Single layers: work function, maximum atomic spin moment and density of states near the Fermi level

The following table collects calculated values of the work function, maximum atomic spin moment and density of states near the Fermi level for 8 single layers. Each value was obtained with LDA, as implemented in CP2K.

| crystal | work function (eV) | max. spin moment of an atom (μB) | DOS within 0.2 eV of the Fermi level (states/eV per atom) |
|---|---|---|---|
| MnFeTe2 | 4.5 | 2.4 | 0.56 |
| ZrTiBi2Br2 | 4.7 | 0.0 | 0.64 |
| MnPSe3 | 4.8 | 4.3 | 0.41 |
| Cr3Se4 | 5.1 | 3.8 | 0.48 |
| Cr3S4 | 5.2 | 3.3 | 0.52 |
| CrSe2 | 5.4 | 2.6 | 0.83 |
| MnS2 | 5.7 | 2.9 | 0.38 |
| CoO2 | 7.9 | 0.8 | 0.69 |

The maximum atomic spin moment ranges from 0.0 μB for ZrTiBi2Br2 to 4.3 μB for MnPSe3. A larger maximum atomic spin moment usually goes together with a lower density of states near the Fermi level in this table.

The tendency does not hold for Cr3Se4 and MnS2. Of the two, Cr3Se4 has the larger maximum atomic spin moment, at 3.8 μB compared with 2.9 μB. Its density of states near the Fermi level, however, is higher: 0.48 states/eV per atom compared with 0.38 states/eV per atom. CrSe2 and ZrTiBi2Br2 likewise do not follow the tendency. With 2.6 μB, CrSe2 has a larger maximum atomic spin moment than ZrTiBi2Br2, which reaches 0.0 μB. The density of states near the Fermi level of CrSe2 is nonetheless higher, at 0.83 states/eV per atom against 0.64 states/eV per atom. A mean maximum atomic spin moment of 3.6 μB is found for the 3 crystals that contain selenium. The rest of the table gives a mean of 1.9 μB.